Computed formation energy, volume per atom and density of crystals of three elements

This table covers 10 crystals of three elements. Its columns show the formation energy, volume per atom and density. Each value is the result of a calculation with MS2, done in GPAW.

| crystal | formation energy (eV/atom) | volume per atom (Å³) | density (g/cm³) |
|---|---|---|---|
| SiGeSn2 (P-4m2) | 0.110 | 27.716 | 5.1 |
| GaInSb2 (P-4m2) | −0.096 | 31.309 | 5.7 |
| CuAgI2 (P-4m2) | −0.171 | 30.503 | 5.8 |
| TiAl2W (Cmmm) | −0.195 | 15.368 | 7.7 |
| CuAgCl2 (R3m) | −0.302 | 22.301 | 4.5 |
| Na4H3I (Pm-3m) | −0.357 | 22.303 | 2.1 |
| TaGaPt (half-Heusler) | −0.579 | 17.907 | 13.8 |
| MgBeSe2 (P3m1) | −1.035 | 21.488 | 3.7 |
| ZrRhAs (half-Heusler) | −1.044 | 18.479 | 8.1 |
| GaCuO2 (P6_3/mmc) | −1.319 | 11.122 | 6.2 |

The volume per atom ranges from 11.122 Å³ for GaCuO2 up to 31.309 Å³ for GaInSb2. In most cases, the crystal with the higher formation energy also has the larger volume per atom. TiAl2W and MgBeSe2 go against the trend. The formation energy is −0.195 eV/atom for TiAl2W and −1.035 eV/atom for MgBeSe2. But the volume per atom is 15.368 Å³ for TiAl2W and 21.488 Å³ for MgBeSe2, so it is smaller for TiAl2W.